Calculations with PBE0@PBE in GPAW provide the minimum direct gap and ionisation energy of 9 sheets that contain hafnium, which are set out in the table below. Structural relaxation had been performed earlier with PBE+D3(BJ), and the resulting crystal structures were used as they were.

\begin{tabular}{lrrr}
\hline
crystal & form & minimum direct gap (eV) & ionisation energy (eV) \\
\hline
ZrHfSe4 & single layer & 1.9 & 6.3 \\
Hf2Se3S & 2 layers & 2.0 & 6.4 \\
ZrHfSe2S2 & single layer & 2.2 & 6.6 \\
ZrHfSeS3 & 2 layers & 2.3 & 6.8 \\
ZrHf2Se6 & 4 layers & 2.7 & 6.2 \\
HfPtS4 & single layer & 2.7 & 6.8 \\
ZrHfS4 & single layer & 2.8 & 7.3 \\
HfSe2 & parallel, Se over a deeper Se & 3.1 & 6.3 \\
HfSeS & turned 180°, S over S & 3.2 & 6.5 \\
\hline
\end{tabular}

Within this set, HfSeS has the largest minimum direct gap, at 3.2 eV, whereas ZrHfSe4 has the smallest minimum direct gap, at 1.9 eV. For the crystals considered here, knowing the minimum direct gap says little about the ionisation energy, as no consistent relation between them can be seen.